**Computed maximum shift of a host atom and gap between filled and empty levels for point defects in crystals that contain zinc**

We ran LDA calculations in CP2K for 13 point defects in crystals that contain zinc. The table shows the resulting maximum shift of a host atom and gap between filled and empty levels.

| crystal | crystal structure | defect | max. shift of a host atom (Å) | gap between filled and empty levels (eV) |
|---|---|---|---|---|
| MgZnF4 | Cmmm | Mg-on-Zn antisite, cell of 24 atoms | 0.029 | 4.87 |
| Zn2SeS | P-4m2 | S-on-Se antisite, cell of 32 atoms | 0.089 | 1.54 |
| ZnCdSeS | R3m | Cd-on-Zn antisite, cell of 28 atoms | 0.161 | 0.96 |
| ZnHgSe2 | R3m | Hg-on-Zn antisite, cell of 28 atoms | 0.172 | 0.00 |
| Zn2HgTe2Se | Cm | Se-on-Hg antisite, +4.5% biaxial strain in the (10-10) plane, cell of 24 atoms | 0.264 | 0.07 |
| ZnSnSb2 | I-42d | Sn vacancy, cell of 31 atoms | 0.441 | 0.00 |
| ZnCd5Te3Se3 | Cm | Cd vacancy (site 1 of 5), cell of 35 atoms | 0.470 | 0.00 |
| ZnGeSb2 | I-42d | Sb vacancy, cell of 31 atoms | 0.519 | 0.00 |
| ZnCd2SeS2 | I-4m2 | Se vacancy, cell of 29 atoms | 0.543 | 1.12 |
| Zn3SeS2 | P3m1 | Se vacancy (site 2 of 2), cell of 35 atoms | 0.584 | 1.35 |
| ZnAl2S4 | spinel | O interstitial, cell of 29 atoms | 0.714 | 1.66 |
| ZnHgTeSe | R3m | Se-on-Hg antisite, cell of 28 atoms | 0.957 | 0.00 |
| ZnCd3S4 | Cm | S-on-Cd antisite (site 2 of 3), cell of 32 atoms | 1.616 | 0.89 |

Across the table, the maximum shift of a host atom ranges from 0.029 Å for the Mg-on-Zn antisite in MgZnF4 to 1.616 Å for the S-on-Cd antisite in ZnCd3S4. Knowing the maximum shift of a host atom of a crystal here does not tell much about its gap between filled and empty levels.